## Table of mean nearest-neighbour distance and density for crystals that contain antimony

This table covers mean nearest-neighbour distance and density for 10 crystals that contain antimony. The numbers come from calculations. They were run in the unnamed plane-wave code with PBEsol.

```
crystal              mean nearest-neighbour distance (Å)  density (g/cm³)
Sr2InSbS6 (Pmm2)                                   2.554            3.880
AlGa4SbP4 (Cm)                                     2.382            4.230
Al2In3Sb4As (Imm2)                                 2.683            5.159
GaSbPN (Pm)                                        2.123            5.299
Ga2BSb2As (P3m1)                                   2.350            5.671
AlIn2SbN4 (I-4)                                    2.024            6.107
PbBiSbS3O3 (P1)                                    2.240            6.460
Ni3Sb2PCl (C2)                                     2.301            6.973
RhSb2 (P2_1/c)                                     2.610            8.852
InPd4Sn2Sb (I4/mmm)                                2.712            9.258
```

Among these crystals, InPd4Sn2Sb has the largest mean nearest-neighbour distance. AlIn2SbN4 has the smallest one. In this set, the mean nearest-neighbour distance does not follow the density in any clear way.